## Table of minimum direct gap and formation energy for crystals of space group P4/mmm

I ran LAK calculations in VASP 6.6.1 on 14 crystals of space group P4/mmm to get their minimum direct gap and formation energy. The table gives the results.

```
crystal    minimum direct gap (eV)  formation energy (eV/atom)
NaLaHf2O6                      4.6                     -3.6340
LaYAl2O6                       4.2                     -3.6041
NaLaTi2O6                      2.8                     -3.4128
SrTi2PbO6                      2.5                     -3.0806
BaTi2PbO6                      2.4                     -3.0503
HfTiPb2O6                      2.2                     -2.7781
Mg3ZnO4                        4.5                     -2.6754
YScN2                          0.7                     -1.9142
ZrGe2SnO6                      2.0                     -1.7248
ScAlN2                         1.4                     -1.5150
MgCdS2                         2.4                     -1.1854
Mg3ZnSe4                       1.5                     -1.1055
YAlN2                          0.9                     -1.0831
ScInN2                         1.6                     -0.9759
```

I see the formation energy and the minimum direct gap moving in opposite directions in most cases: a crystal with a higher formation energy usually has a smaller minimum direct gap. An exception I find is ScInN2, whose formation energy (-0.9759 eV/atom) is higher than that of YScN2 (-1.9142 eV/atom) while its minimum direct gap (1.6 eV) is larger than that of YScN2 (0.7 eV). I see the same kind of exception for Mg3ZnO4 and SrTi2PbO6. With -2.6754 eV/atom, Mg3ZnO4 has a higher formation energy than SrTi2PbO6 with -3.0806 eV/atom, but its minimum direct gap of 4.5 eV is larger than the 2.5 eV of SrTi2PbO6.